**Distance to the site's neighbours, density of states near the Fermi level and substitution energy of point defects in crystals that contain selenium**

Here are 9 point defects in crystals that contain selenium with their distance to the site's neighbours, density of states near the Fermi level and substitution energy, all calculated with PBE in VASP 6.6.1.

```
crystal,crystal structure,defect,mean distance to neighbours (Å),DOS within 0.4 eV of the Fermi level (states/eV per atom),substitution energy (eV)
CdPd5Se,P4/mmm,"Al-doped, cell of 28 atoms",2.7969,0.37,-1.294
ScBSe3,I-4m2,"Si-doped, −1.5% biaxial strain in the (001) plane, cell of 25 atoms",2.3656,0.16,-1.294
Cd3TeSe2,P-3m1,"Br-doped, cell of 24 atoms",3.0764,0.15,-1.291
Cd3Se2S,P-3m1,"Ga-doped, cell of 24 atoms",2.7617,0.10,0.021
PtTeSe,P3m1,"S-doped, cell of 27 atoms",2.4939,0.32,0.206
Cr2CuSe4,spinel,"Fe-doped, cell of 28 atoms",2.3915,0.41,0.567
PdSe,NiAs type,"Au-doped, cell of 36 atoms",2.7734,0.56,0.867
PdSe2,Pa-3,"Au-doped, cell of 24 atoms",2.7405,0.57,0.938
Ti3SeS2,P-6m2,"Mn-doped, cell of 24 atoms",2.5602,0.44,2.121
```

On the whole, the density of states near the Fermi level rises with the substitution energy: where the substitution energy is higher, the density of states near the Fermi level tends to be higher too. Ga-doped Cd3Se2S and Al-doped CdPd5Se go against this: Ga-doped Cd3Se2S has the higher substitution energy (0.021 eV against -1.294 eV), yet its density of states near the Fermi level is lower, 0.10 states/eV per atom against 0.37 states/eV per atom.

Of the crystals in the table, 3 contain cadmium. Their mean substitution energy is -0.855 eV, against 0.568 eV for the others. The substitution energy hardly separates Al-doped CdPd5Se (-1.294 eV) from Br-doped Cd3TeSe2 (-1.291 eV), while the density of states near the Fermi level does: 0.37 states/eV per atom for Al-doped CdPd5Se, 0.15 states/eV per atom for Br-doped Cd3TeSe2.

All defects here are neutral. Their energies assume that atoms are exchanged with the pure elements.